The density, volume per atom and density of states near the Fermi level reported here for 15 crystals of three elements are calculated values. They were obtained with VASP, using PBE. The mean atomic mass is not a calculated quantity. It follows directly from the chemical formula.

```json
[
  {"crystal": "La2CdPb", "structure": "Amm2", "mean atomic mass (u)": 149.4, "density (g/cm³)": 7.4, "volume per atom (Å³)": 33.37, "DOS within 0.2 eV of the Fermi level (states/eV per atom)": 1.4},
  {"crystal": "LaAgAu", "structure": "P-6m2", "mean atomic mass (u)": 147.9, "density (g/cm³)": 9.9, "volume per atom (Å³)": 24.84, "DOS within 0.2 eV of the Fermi level (states/eV per atom)": 0.8},
  {"crystal": "CuAuSn2", "structure": "P-6m2", "mean atomic mass (u)": 124.5, "density (g/cm³)": 9.6, "volume per atom (Å³)": 21.54, "DOS within 0.2 eV of the Fermi level (states/eV per atom)": 0.4},
  {"crystal": "BaRu2As2", "structure": "I4/mmm", "mean atomic mass (u)": 97.9, "density (g/cm³)": 7.5, "volume per atom (Å³)": 21.70, "DOS within 0.2 eV of the Fermi level (states/eV per atom)": 0.4},
  {"crystal": "ZrTaSi2", "structure": "R-3m", "mean atomic mass (u)": 82.1, "density (g/cm³)": 7.5, "volume per atom (Å³)": 18.28, "DOS within 0.2 eV of the Fermi level (states/eV per atom)": 0.6},
  {"crystal": "HfW2Si6", "structure": "C2/m", "mean atomic mass (u)": 79.4, "density (g/cm³)": 9.1, "volume per atom (Å³)": 14.55, "DOS within 0.2 eV of the Fermi level (states/eV per atom)": 0.2},
  {"crystal": "MnNi4Ag3", "structure": "I4/mmm", "mean atomic mass (u)": 76.7, "density (g/cm³)": 9.3, "volume per atom (Å³)": 13.76, "DOS within 0.2 eV of the Fermi level (states/eV per atom)": 1.0},
  {"crystal": "Zn2NiPd", "structure": "Pmmm", "mean atomic mass (u)": 74.0, "density (g/cm³)": 9.2, "volume per atom (Å³)": 13.31, "DOS within 0.2 eV of the Fermi level (states/eV per atom)": 0.3},
  {"crystal": "TiNb3Co4", "structure": "P4/mmm", "mean atomic mass (u)": 70.3, "density (g/cm³)": 8.2, "volume per atom (Å³)": 14.25, "DOS within 0.2 eV of the Fermi level (states/eV per atom)": 0.9},
  {"crystal": "TiZn2Ni", "structure": "Heusler", "mean atomic mass (u)": 59.3, "density (g/cm³)": 7.2, "volume per atom (Å³)": 13.59, "DOS within 0.2 eV of the Fermi level (states/eV per atom)": 0.5},
  {"crystal": "MnNi2Si", "structure": "Heusler", "mean atomic mass (u)": 50.1, "density (g/cm³)": 7.2, "volume per atom (Å³)": 11.55, "DOS within 0.2 eV of the Fermi level (states/eV per atom)": 0.7},
  {"crystal": "TaV3N4", "structure": "R-3m", "mean atomic mass (u)": 48.7, "density (g/cm³)": 8.7, "volume per atom (Å³)": 9.30, "DOS within 0.2 eV of the Fermi level (states/eV per atom)": 0.8},
  {"crystal": "TiMoN2", "structure": "P6_3/mmc", "mean atomic mass (u)": 43.0, "density (g/cm³)": 7.2, "volume per atom (Å³)": 9.92, "DOS within 0.2 eV of the Fermi level (states/eV per atom)": 0.6},
  {"crystal": "NbV3C4", "structure": "P4/mmm", "mean atomic mass (u)": 36.7, "density (g/cm³)": 6.3, "volume per atom (Å³)": 9.67, "DOS within 0.2 eV of the Fermi level (states/eV per atom)": 0.6},
  {"crystal": "Al2CuB6", "structure": "R-3m", "mean atomic mass (u)": 20.3, "density (g/cm³)": 3.9, "volume per atom (Å³)": 8.56, "DOS within 0.2 eV of the Fermi level (states/eV per atom)": 0.2}
]
```

The volume per atom is largest for La2CdPb (33.37 Å³) and smallest for Al2CuB6 (8.56 Å³). In general, a larger volume per atom is accompanied by a higher mean atomic mass. One deviation from the trend is found when BaRu2As2 is compared with CuAuSn2: with a larger volume per atom (21.70 Å³ against 21.54 Å³), BaRu2As2 nevertheless has a mean atomic mass that is lower (97.9 u against 124.5 u).